Calculated bulk modulus, band gap and mean nearest-neighbour distance for crystals of space group Amm2 that contain arsenic

Using PBEsol in VASP, we calculated the bulk modulus, band gap and mean nearest-neighbour distance of 18 crystals of space group Amm2 that contain arsenic, which the table below summarizes.

| crystal | bulk modulus (GPa) | band gap (eV) | mean nearest-neighbour distance (Å) |
|---|---|---|---|
| In4SbAs3 | 51 | 0.00 | 2.66 |
| Al2In2BiAs3 | 55 | 0.00 | 2.56 |
| Al3GaSb3As | 56 | 0.00 | 2.57 |
| Al4Sb3As | 57 | 0.43 | 2.57 |
| GaIn3As4 | 58 | 0.00 | 2.55 |
| Al3InSb2As2 | 58 | 0.29 | 2.56 |
| Ga3InSbAs3 | 59 | 0.00 | 2.49 |
| Al2In2SbAs2P | 61 | 0.22 | 2.50 |
| Ga4SbAs3 | 64 | 0.00 | 2.47 |
| Al4SbAs3 | 66 | 0.68 | 2.49 |
| Al2In2As3P | 67 | 0.82 | 2.47 |
| Al3BSb2As2 | 67 | 0.00 | 2.37 |
| Ga2In2AsP3 | 71 | 0.56 | 2.43 |
| Ga4As3P | 73 | 0.70 | 2.40 |
| Al4As3P | 76 | 1.18 | 2.42 |
| Al2Ga2AsP3 | 82 | 1.23 | 2.37 |
| Al2B2AsP3 | 110 | 0.35 | 2.12 |
| B4AsP3 | 162 | 1.00 | 1.97 |

Although their bulk modulus is almost equal, at 66 GPa for Al4SbAs3 and 67 GPa for Al3BSb2As2, the two differ clearly in band gap: 0.68 eV against 0.00 eV. The band gap mostly increases together with the bulk modulus. Compared with Al4Sb3As, Al3BSb2As2 has a higher bulk modulus (67 GPa against 57 GPa) but a smaller band gap (0.00 eV against 0.43 eV), contrary to the trend. Averaged over the 8 crystals that contain phosphorus, the band gap is 0.76 eV, against 0.14 eV for the other crystals.

Compared with measurement, band gaps from PBEsol are usually too small.